Calculated Debye temperature, bulk modulus, elastic constant C11 and formation energy of crystals that contain iodine

Here we present Debye temperature, bulk modulus, elastic constant C11 and formation energy for 12 crystals that contain iodine, all calculated with PET-MAD-S 1.6 in UPET 0.3.1.

| crystal | structure | elastic Debye temperature (K) | bulk modulus (GPa) | C11 (GPa) | formation energy (eV/atom) |
|---|---|---|---|---|---|
| Li4IN | R-3m | 367 | 37 | 69.4 | −0.7832 |
| ZnCdAsI | R3m | 164 | 29 | 63.7 | −0.3663 |
| NaAgICl | P4/mmm | 184 | 30 | 57.4 | −1.1727 |
| Hg2AsI | R-3m | 88 | 43 | 52.4 | −0.0177 |
| CsGeI2F | P4/mmm | 180 | 27 | 51.7 | −1.4853 |
| CsGeI2Cl | P4/mmm | 166 | 21 | 46.1 | −1.2034 |
| Rb2AgSbI6 | P4/mmm | 121 | 18 | 40.7 | −1.0229 |
| TiZnI6 | R-3 | 159 | 25 | 39.0 | −0.8433 |
| LiI | rock salt | 210 | 21 | 38.2 | −1.5061 |
| KAgI2 | P-3m1 | 126 | 22 | 31.0 | −1.0779 |
| CsRbSI3Br3 | R3m | 115 | 11 | 20.5 | −0.9602 |
| K3SI | R3 | 160 | 13 | 20.1 | −1.4389 |

- Among these crystals, Li4IN has the highest elastic constant C11 (69.4 GPa) and K3SI the lowest (20.1 GPa).
- As a general tendency, the elastic constant C11 is higher in crystals whose bulk modulus is higher.
- For KAgI2 and Rb2AgSbI6 the pattern is reversed: KAgI2 leads in bulk modulus (22 GPa against 18 GPa), yet its elastic constant C11 is lower (31.0 GPa against 40.7 GPa).